### Results for crystals that contain calcium: net spin moment per atom and band gap

So far I have finished 9 crystals that contain calcium. The table shows their net spin moment per atom and band gap, all calculated with RPBE in SIESTA 5.4.2. The crystal structures used here had already been relaxed with PBE before I ran these calculations.

```
crystal             net moment per atom (μB)  band gap (eV)
CaLi2Mn3O8 (R-3m)                        0.6            1.1
CaMnSi (P4/nmm)                          0.7            0.0
CaTaFePbO6 (F-43m)                       0.5            0.4
CaMnO3 (I4/mcm)                          0.0            0.6
CaFe4Sb12 (Im-3)                         0.1            0.0
Ca2TaFeO6 (I4/m)                         0.5            0.4
CaNbFePbO6 (F-43m)                       0.5            0.2
CaIrO3 (Cmcm)                            0.1            0.0
CaFePbBiO6 (F-43m)                       0.3            0.0
```

I see no clear relation between net spin moment per atom and band gap in this table. The net spin moment per atom ranges from 0.0 μB for CaMnO3 to 0.7 μB for CaMnSi.